### Maximum shift of a host atom and defect formation energy for a set of point defects in crystals that contain gallium

The table lists 14 point defects in crystals that contain gallium. For each one it gives the maximum shift of a host atom and defect formation energy. All values were calculated with PBE in VASP 6.6.1.

```
crystal      crystal structure                                                                     defect  max. shift of a host atom (Å)  defect formation energy (eV)
GaIn3Sb2As2              P-4m2                                In vacancy (next to 4 As), cell of 31 atoms                          0.313                           2.8
Al7GaAs4P4                Pmm2                          As-on-P antisite (next to 4 Al), cell of 32 atoms                          0.068                           0.3
Al3GaIn2N6                P3m1                                 In vacancy (site 2 of 2), cell of 35 atoms                          0.177                           5.1
AlGaIn2Sb4                P3m1                                 In vacancy (site 2 of 2), cell of 31 atoms                          0.436                           2.0
Al2Ga3AsP4                Imm2                        Ga vacancy (next to 2 As and 2 P), cell of 29 atoms                          0.263                           3.8
Al2GaInO6                   R3                                        In-on-Ga antisite, cell of 40 atoms                          0.142                           1.0
AgGaS2                   I-42d                                          Ag interstitial, cell of 33 atoms                          1.757                           2.3
Al2GaP3                   P3m1                                          Al interstitial, cell of 25 atoms                          0.182                           3.5
Ga5InP6                   P3m1                           In-on-P antisite (site 5 of 6), cell of 36 atoms                          0.229                           2.9
Ga4InSb5                   R3m                                 Sb vacancy (site 2 of 5), cell of 29 atoms                          0.625                           2.6
ScGaN2                      Cm  O interstitial, +1% biaxial strain in the (11-20) plane, cell of 33 atoms                          0.608                          -0.4
Ga4As3P                  I-42m                                                P vacancy, cell of 31 atoms                          0.449                           3.0
Ga3SbAs2                  Imm2                                        As-on-Sb antisite, cell of 30 atoms                          0.136                          -0.4
Ga2AsP                     R3m                                        Ga-on-As antisite, cell of 28 atoms                          0.081                           2.1
```

The maximum shift of a host atom ranges from 0.068 Å for the As-on-P antisite in Al7GaAs4P4 up to 1.757 Å for the Ag interstitial in AgGaS2. In this set, the maximum shift of a host atom does not track the defect formation energy. The two seem unrelated. Two points about the defects. They are neutral, and their energies are for atoms exchanged with the pure elements.